For 12 crystals of space group I4/mmm, the transverse speed of sound, Poisson's ratio and volume per atom were calculated with PBEsol, using VASP, and the results are collected in the table. Unlike the other columns, the mean atomic mass needs no calculation. It is fixed by the chemical formula.

| crystal | transverse speed of sound (km/s) | Poisson's ratio | volume per atom (Å³) | mean atomic mass (u) |
|---|---|---|---|---|
| SrRu2As2 | 2.5 | 0.2534 | 19.1 | 87.9 |
| Cs2InAgBr2Cl4 | 1.6 | 0.3313 | 29.5 | 79.0 |
| BaCu2S2 | 2.4 | 0.3013 | 18.3 | 65.7 |
| Zr2Hf3N5 | 3.8 | 0.2561 | 11.5 | 78.8 |
| Co2Ag | 2.6 | 0.3188 | 12.6 | 75.2 |
| FeSiGe | 4.1 | 0.2283 | 13.1 | 52.2 |
| Ag3BrCl2 | 1.2 | 0.4238 | 21.1 | 79.1 |
| Nb2W3 | 2.7 | 0.3151 | 16.3 | 147.5 |
| Sc2Al5Rh | 4.2 | 0.2261 | 16.3 | 41.0 |
| Al2Ru | 4.5 | 0.2090 | 13.7 | 51.7 |
| CrSi2 | 5.9 | 0.1651 | 11.6 | 36.1 |
| Cs2NiO2 | 1.5 | 0.3269 | 25.4 | 71.3 |

Crystals with a higher transverse speed of sound tend to have a lower Poisson's ratio. The transverse speed of sound of Co2Ag is higher than that of BaCu2S2, 2.6 km/s compared with 2.4 km/s, and still its Poisson's ratio is higher: 0.3188 for Co2Ag, 0.3013 for BaCu2S2. The highest transverse speed of sound in this set belongs to CrSi2 (5.9 km/s) and the lowest to Ag3BrCl2 (1.2 km/s). A mean transverse speed of sound of 1.8 km/s is found for the 3 crystals that contain silver, compared with 3.5 km/s for all others.